Mean nearest-neighbour distance and maximum zone-centre phonon frequency without LO shift of crystals of space group R3m

This table covers 10 crystals of space group R3m. It gives their mean nearest-neighbour distance and maximum zone-centre phonon frequency without LO shift, calculated with HSE06+D3. The program was VASP.

```
crystal  mean nearest-neighbour distance (Å)  max. phonon at Γ, no LO shift (cm⁻¹)
AuCN                                  1.4135                               2334.02
AgCN                                  1.4471                               2310.14
CuCN                                  1.3840                               2305.07
CSO                                   1.2900                               2102.52
SeCO                                  1.3397                               2067.10
MoS2                                  2.3811                                494.98
WS2                                   2.3911                                457.21
MoSe2                                 2.5061                                370.66
GaSe                                  2.4540                                311.20
InSe                                  2.6398                                230.01
```

As a rule, the maximum zone-centre phonon frequency without LO shift is lower where the mean nearest-neighbour distance is larger. The rule is not strict. Compare AuCN and CSO. The mean nearest-neighbour distance of AuCN is larger: 1.4135 Å against 1.2900 Å. But its maximum zone-centre phonon frequency without LO shift is higher: 2334.02 cm⁻¹ against 2102.52 cm⁻¹. The mean nearest-neighbour distance is not monotonic in CuCN 1.3840 Å, AgCN 1.4471 Å, AuCN 1.4135 Å, although only one element changes down the group. The largest mean nearest-neighbour distance belongs to InSe, at 2.6398 Å. The smallest mean nearest-neighbour distance belongs to CSO, at 1.2900 Å.